Mean nearest-neighbour distance and surface energy of films with (001) faces: calculated values

Below, 9 films with (001) faces are listed together with their mean nearest-neighbour distance and surface energy, which were obtained from CHGNet 0.3.0 calculations in the chgnet package.

```
crystal      crystal structure    film  mean nearest-neighbour distance (Å)  surface energy (J/m²)
SiO2(001)             P4_12_12  10.7 Å                                 1.60                    1.9
FeB(001)                  Pnma   6.0 Å                                 1.92                    1.7
TiB(001)                  Pnma   4.6 Å                                 1.99                    2.2
SnO2(001)                 Pbcn  10.5 Å                                 2.05                    1.0
SrSnO3(001)               Pnma   5.8 Å                                 2.10                    0.8
CdO(001)              P4_2/mnm   5.4 Å                                 2.16                    0.7
InN(001)             rock salt   4.6 Å                                 2.23                    0.3
Al12Mo(001)               Im-3   3.8 Å                                 2.72                    0.9
Ti(001)                    fcc  10.3 Å                                 2.81                    0.8
```

Of all entries, TiB(001) has the highest surface energy, at 2.2 J/m², while InN(001) has the lowest, at 0.3 J/m². A tendency is seen for the surface energy to fall as the mean nearest-neighbour distance rises: a larger mean nearest-neighbour distance mostly goes with a lower surface energy. One exception is given by Al12Mo(001), whose mean nearest-neighbour distance (2.72 Å) is larger than that of CdO(001) (2.16 Å) while its surface energy (0.9 J/m²) is higher than that of CdO(001) (0.7 J/m²). Ti(001) and InN(001) also depart from the tendency. Although a larger mean nearest-neighbour distance is obtained for Ti(001) (2.81 Å, compared with 2.23 Å for InN(001)), its surface energy of 0.8 J/m² is higher than the 0.3 J/m² found for InN(001).